## Volume per atom, density and formation energy of crystals that contain tin

The table below gives volume per atom, density and formation energy for 17 crystals that contain tin, calculated with revPBE using GPAW 26.7.0. Keep in mind that the mean atomic mass is fixed by the formula alone and is not a calculated result.

\begin{tabular}{lrrrrr}
\hline
crystal & structure & volume per atom (Å³) & density (g/cm³) & formation energy (eV/atom) & mean atomic mass (u) \\
\hline
Si2Ge2SnC & P3m1 & 20.43 & 4.5 & 0.2736 & 55.36 \\
Cu2AgSn & F-43m & 16.92 & 8.7 & 0.1211 & 88.42 \\
Ni2AgSn & F-43m & 15.39 & 9.3 & 0.1149 & 85.99 \\
SiGe2Sn & P-4m2 & 26.19 & 4.6 & 0.0767 & 73.01 \\
Si5Ge6Sn & P-4m2 & 23.62 & 4.1 & 0.0628 & 57.91 \\
CoNi2Sn & F-43m & 13.35 & 9.2 & 0.0072 & 73.76 \\
Ni2CuSn & F-43m & 13.76 & 9.0 & -0.0358 & 74.91 \\
Nb3Sn & Cu3Au type & 19.00 & 8.7 & -0.0739 & 99.36 \\
Mg4GeSn & P4/mmm & 24.66 & 3.2 & -0.2005 & 48.09 \\
Sn2TeSe & R-3m & 30.82 & 6.0 & -0.3180 & 111.00 \\
Pt3Sn & Cu3Au type & 16.92 & 17.3 & -0.3653 & 175.99 \\
Y2MgAg2Sn & P3m1 & 24.74 & 6.0 & -0.3703 & 89.43 \\
PtSn2 & fluorite & 23.71 & 10.1 & -0.4189 & 144.17 \\
Pd3Sn & Cu3Au type & 16.76 & 10.8 & -0.4795 & 109.49 \\
MgSnS2 & P4/mmm & 22.21 & 3.9 & -0.7471 & 51.78 \\
MgSnSeS & R3m & 23.65 & 4.5 & -0.7626 & 63.51 \\
SnO2 & rutile & 12.71 & 6.6 & -1.4768 & 50.24 \\
\hline
\end{tabular}

Knowing the formation energy of a crystal in this table tells you little about its volume per atom. The formation energy ranges from −1.4768 eV/atom for SnO2 to 0.2736 eV/atom for Si2Ge2SnC.